Volume per atom and elastic constant C13 of crystals of four elements

For 17 crystals of four elements, volume per atom and elastic constant C13 were calculated with PET-MAD-S 1.6 using UPET 0.3.1. The results are given below.

| crystal | structure | volume per atom (Å³) | C13 (GPa) |
|---|---|---|---|
| HfTi2NbN4 | P4mm | 10.5 | 101.8 |
| Zr3HfNb4N8 | P-6m2 | 11.3 | 93.6 |
| Ba2ZrSnO6 | P4/mmm | 14.5 | 78.2 |
| CaMgNF | I-4m2 | 13.4 | 44.6 |
| Sc6GaBiC2 | P4/mmm | 18.3 | 40.7 |
| Ca3Ag3SbP2 | P-6 | 21.5 | 37.1 |
| SiSnPb2As4 | I-4 | 28.0 | 33.8 |
| Al4SbAs2P | P3m1 | 23.9 | 31.8 |
| AlGaSbP | P3m1 | 24.8 | 30.1 |
| CsTiCuN2 | P-4m2 | 17.8 | 29.9 |
| MgHg2Te2Se | P3m1 | 32.8 | 28.9 |
| Ga3In2Sb4P | R3m | 29.6 | 27.6 |
| Ga4InSb3As2 | R3m | 27.6 | 27.4 |
| Zn5HgTe5Se | P3m1 | 28.6 | 26.8 |
| MgZn2Te2Se | P3m1 | 28.1 | 25.9 |
| YZrHCl | R3m | 19.5 | 24.8 |
| HfTl2As2S6 | P-3 | 26.1 | 15.8 |

Of all entries, MgHg2Te2Se has the largest volume per atom, 32.8 Å³, and HfTi2NbN4 the smallest, 10.5 Å³. On the whole, elastic constant C13 decreases as volume per atom increases. Entries with a larger volume per atom mostly show a lower elastic constant C13. SiSnPb2As4 and YZrHCl deviate from this tendency. SiSnPb2As4 has the larger volume per atom of the two (28.0 Å³ against 19.5 Å³), yet its elastic constant C13 is higher than that of YZrHCl (33.8 GPa against 24.8 GPa). Of the crystals in the table, 4 contain nitrogen. Their mean volume per atom is 13.2 Å³, compared with 24.9 Å³ for the others.